# Results for aluminium-doped crystals: maximum atomic spin moment and maximum gap near the Fermi level

Runs in the unnamed plane-wave code with r2SCAN gave the maximum atomic spin moment and maximum gap near the Fermi level of the 14 aluminium-doped crystals listed in the table. Structures used here came from an earlier relaxation with PBEsol.

| crystal | crystal structure | defect | max. spin moment of an atom (μB) | max. gap near the Fermi level (eV) |
|---|---|---|---|---|
| SiGeN2O | P2_1 | Al-doped, cell of 30 atoms | 0.18 | 4.065 |
| SiGeO4 | C2 | Al-doped, cell of 36 atoms | 0.22 | 4.367 |
| CsGeBr3 | R3m | Al-doped, cell of 35 atoms | 0.16 | 1.309 |
| ZrHfGe2O8 | I-4 | Al-doped, cell of 24 atoms | 0.12 | 4.596 |
| MnH4Cl2O2 | C2/m | Al-doped, cell of 36 atoms | 3.93 | 1.702 |
| CuSnF6 | P-1 | Al-doped, cell of 32 atoms | 0.99 | 2.236 |
| Ca4GeN4 | P2_1/c | Al-doped, cell of 36 atoms | 0.19 | 1.659 |
| SiO2 | C222_1 | Al-doped, cell of 36 atoms | 0.14 | 5.941 |
| Zr3Ti2Pb5O15 | Cm | Al-doped, cell of 25 atoms | 0.10 | 1.539 |
| ScFeBi2O6 | R3 | Al-doped, cell of 40 atoms | 3.85 | 1.930 |
| HfSiO4 | P2_1 | Al-doped, cell of 24 atoms | 0.16 | 5.020 |
| Si3CO8 | C2 | Al-doped, cell of 48 atoms | 0.17 | 6.371 |
| SiGe3O8 | C2 | Al-doped, cell of 48 atoms | 0.19 | 4.179 |
| Si2SnO6 | C2 | Al-doped, cell of 36 atoms | 0.16 | 3.926 |

No clear tendency linked the maximum atomic spin moment to the maximum gap near the Fermi level among these crystals. The maximum atomic spin moment was largest for Al-doped MnH4Cl2O2 (3.93 μB) and smallest for Al-doped Zr3Ti2Pb5O15 (0.10 μB).